## Calculated substitution energy and distance to the site's neighbours for point defects in crystals that contain titanium

I ran SevenNet-l3i5 calculations in SevenNet 0.13.0 on 12 point defects in crystals that contain titanium to get their substitution energy and distance to the site's neighbours. The table gives the results.

| crystal | crystal structure | defect | substitution energy (eV) | mean distance to neighbours (Å) |
|---|---|---|---|---|
| TiCr2 | cubic Laves | Hf-doped, cell of 24 atoms | 0.132 | 2.921 |
| Ti2Ag | I4/mmm | Zn-doped, cell of 27 atoms | -0.203 | 2.918 |
| TiPd3 | P6_3/mmc | Hf-doped, cell of 48 atoms | -0.743 | 2.815 |
| SrTiO3 | I4/mcm | Ce-doped, cell of 40 atoms | -0.549 | 2.731 |
| HfTi7Si8 | Pm | Nb-doped, cell of 32 atoms | 0.361 | 2.658 |
| Ti2Pt2SiGe | R3m | P-doped, cell of 24 atoms | 0.217 | 2.574 |
| Ti3CN2 | P-3m1 | S-doped, cell of 24 atoms | 1.975 | 2.300 |
| Ti2O | CdI2 type | S-doped, cell of 27 atoms | 3.359 | 2.267 |
| Zr3TiO8 | I-42m | Bi-doped, cell of 24 atoms | 7.343 | 2.227 |
| Ti3Nb2N5 | C2/m | C-doped, cell of 30 atoms | 1.171 | 2.161 |
| Sr2ZrTiO6 | I4/m | Nb-doped, cell of 40 atoms | 2.038 | 2.029 |
| Ba3Ti2TaO9 | P-3m1 | N-doped, cell of 30 atoms | 2.855 | 1.900 |

In this set the distance to the site's neighbours is smallest for N-doped Ba3Ti2TaO9 (1.900 Å) and largest for Hf-doped TiCr2 (2.921 Å). On the whole, the distance to the site's neighbours is smaller where the substitution energy is higher. Compare Hf-doped TiCr2 with Hf-doped TiPd3: the first has the higher substitution energy (0.132 eV against -0.743 eV) and still the larger distance to the site's neighbours (2.921 Å against 2.815 Å). Averaged over the 5 crystals that contain oxygen, the distance to the site's neighbours is 2.231 Å. For the rest it is 2.621 Å.